On the density and volume per atom of crystals of space group R-3m

This table holds calculated density and volume per atom for 13 crystals of space group R-3m, obtained with PET-OMAD-S in UPET 0.3.1. The mean atomic mass followed directly from the chemical formula.

| crystal | density (g/cm³) | mean atomic mass (u) | volume per atom (Å³) |
|---|---|---|---|
| Ti4C3 | 4.3 | 33 | 12.5 |
| Sc2C | 3.3 | 34 | 17.2 |
| Na2BrCl | 2.8 | 40 | 24.1 |
| Zr5SiN8 | 5.7 | 43 | 12.5 |
| LiInCl4 | 3.3 | 44 | 22.3 |
| TaNb2B6 | 8.8 | 48 | 9.1 |
| Zr4WC5 | 8.4 | 61 | 12.1 |
| NiCu | 9.4 | 61 | 10.8 |
| GaInP2 | 5.6 | 62 | 18.3 |
| SiPb3S8 | 5.4 | 76 | 23.3 |
| Bi2S3 | 7.3 | 103 | 23.5 |
| TaRu | 14.9 | 141 | 15.8 |
| PbBi | 10.6 | 208 | 32.7 |

The density ranged from 2.8 g/cm³ for Na2BrCl to 14.9 g/cm³ for TaRu. As a tendency, crystals with a higher mean atomic mass also showed a higher density. A counterexample was SiPb3S8 compared with TaNb2B6. Its mean atomic mass of 76 u exceeded the 48 u of TaNb2B6, but its density of 5.4 g/cm³ was lower than the 8.8 g/cm³ of TaNb2B6. SiPb3S8 was less dense than TaNb2B6 although its atoms were heavier, because they took up more room (23.3 Å³ per atom against 9.1 Å³). A further exception appeared when Bi2S3 was compared with NiCu. Despite the higher mean atomic mass of Bi2S3 (103 u, against 61 u for NiCu), the density of Bi2S3 came out lower: 7.3 g/cm³ for Bi2S3 and 9.4 g/cm³ for NiCu. With a volume per atom of 23.5 Å³ against 10.8 Å³, Bi2S3 ended up less dense than NiCu despite its heavier atoms.